Listed below are density and mean nearest-neighbour distance of 18 crystals of four elements. All values were calculated with MACE-MPA-0 using MACE 0.3.16.

| crystal | density (g/cm³) | mean nearest-neighbour distance (Å) |
|---|---|---|
| Hf4BNO2 (P2/m) | 12.99 | 2.267 |
| Zr2Hf4CN5 (Cm) | 11.34 | 2.256 |
| Zr2Hf4C3N3 (Cm) | 11.03 | 2.268 |
| Ru2SnPb3O9 (P4/mmm) | 9.07 | 2.170 |
| HfIrRu2O8 (Pmmm) | 8.41 | 2.012 |
| TiFeBi2O6 (R-3) | 7.86 | 2.083 |
| CoNiSeS (P-6m2) | 6.71 | 2.401 |
| BaCaSn2O6 (Imm2) | 6.12 | 2.175 |
| ScAlIn4N6 (Cm) | 5.75 | 2.077 |
| Ga2In4Sb5N (P3m1) | 5.51 | 2.602 |
| Ga2In2Sb3P (Amm2) | 5.22 | 2.611 |
| Ga4AsPN2 (Amm2) | 5.17 | 2.132 |
| Al4Ga3InN8 (P-4) | 4.87 | 1.933 |
| YScAl2O6 (Fm-3m) | 4.75 | 1.989 |
| MgFeSn2H6 (Amm2) | 4.27 | 1.656 |
| Al3Ga2BN6 (P3m1) | 4.26 | 1.829 |
| Mg2GeSnO6 (Cc) | 4.23 | 1.887 |
| Li2TiMoO6 (R3) | 3.99 | 1.884 |

At the ends of the mean nearest-neighbour distance range stand MgFeSn2H6, with 1.656 Å, and Ga2In2Sb3P, with 2.611 Å. Broadly, mean nearest-neighbour distance rises with density. The tendency fails for Ru2SnPb3O9 and Ga2In2Sb3P: density 9.07 g/cm³ against 5.22 g/cm³, mean nearest-neighbour distance 2.170 Å against 2.611 Å. The crystal with the higher density, Ru2SnPb3O9, has the smaller mean nearest-neighbour distance.